The 6 crystals that contain sulfur in this table are compared by effective electron mass, electronic permittivity and effective hole mass. The calculations used HLE16 and were run in VASP. The crystal structures were relaxed beforehand with r2SCAN.

\begin{tabular}{lrrr}
\hline
crystal & electron mass (mₑ) & electronic relative permittivity & hole mass (mₑ) \\
\hline
Mg6Se5S (P-62m) & 0.198 & 5.27 & 0.6 \\
Zn3HgSeS3 (P3m1) & 0.252 & 5.06 & 0.7 \\
Mg6SeS5 (P-62m) & 0.256 & 4.67 & 0.7 \\
Zn3CdSeS3 (P3m1) & 0.257 & 4.55 & 0.6 \\
Mg2GaAuS4 (I-42m) & 0.308 & 4.36 & 2.9 \\
Mg2GaAgS4 (I-42m) & 0.378 & 3.87 & 2.8 \\
\hline
\end{tabular}

Mg6Se5S has the highest electronic permittivity in the table (5.27). The lowest electronic permittivity is found for Mg2GaAgS4 (3.87). The ranking by electronic permittivity is the ranking by effective electron mass turned upside down, with no exception.